For 9 point defects in crystals that contain selenium, the distance to the site's neighbours and change in volume per atom were calculated with SCAN using VASP 6.6.1, and the results are collected in the table below.

```
crystal        crystal structure                                                                defect  mean distance to neighbours (Å)  change in volume (%)
BeSe                 zinc blende                                             P-doped, cell of 54 atoms                           2.1347                -0.438
TlMo6Se8                     R-3                                            Br-doped, cell of 30 atoms                           2.5870                 0.600
HgPt2Se3                   P-3m1                                                                25% Au                           2.6189                 1.331
Cd2SeS                      P3m1                                                                25% As                           2.6490                 1.042
CdHgSeS                     P3m1                                            Te-doped, cell of 36 atoms                           2.7493                 0.948
Pb2SeS                      R-3m  Bi-doped, +1.5% biaxial strain in the (0001) plane, cell of 28 atoms                           2.9270                -0.242
Pb5Se4S                     Immm                                                                 25% P                           2.9357                -3.697
GeSnSb2Te3Se2                 Cm                                                                25% Pb                           3.1015                 1.558
Pb4Te3Se                  P4/mmm                                                              16.7% Sb                           3.2098                -1.139
```

No clear relationship between the distance to the site's neighbours and the change in volume per atom emerges from this table. A near match in distance to the site's neighbours, 2.9270 Å for Bi-doped Pb2SeS and 2.9357 Å for Pb5Se4S with 25% P, does not carry over to the change in volume per atom, which is -0.242 % and -3.697 % respectively. At 1.558 %, the change in volume per atom of GeSnSb2Te3Se2 with 25% Pb exceeds that of every other entry, and at -3.697 %, the change in volume per atom of Pb5Se4S with 25% P is below all the rest. The 3 crystals that contain lead have a mean change in volume per atom of -1.693 %, against 0.840 % for the rest.